For 6 crystals that contain gold, the volumes per atom were calculated with HSE12 in the unnamed plane-wave code and are given in the table. Unlike the other columns, the mean atomic mass is not calculated but taken from the formula.

| crystal | structure | volume per atom (Å³) | mean atomic mass (u) |
|---|---|---|---|
| In2Au | antifluorite | 23.64 | 142.2 |
| In5Au6Bi | R32 | 22.93 | 163.7 |
| AuSn | NiAs type | 22.88 | 157.8 |
| InAuPd | half-Heusler | 20.93 | 139.4 |
| AuPd2 | fluorite | 19.36 | 136.6 |
| Au5Sn | R32 | 18.37 | 183.9 |

The values of volume per atom span from 23.64 Å³ for In2Au down to 18.37 Å³ for Au5Sn. The table shows no clear relation between the volume per atom and the mean atomic mass. Crystals that contain indium, 3 in number, have a mean volume per atom of 22.50 Å³, while the rest average 20.20 Å³.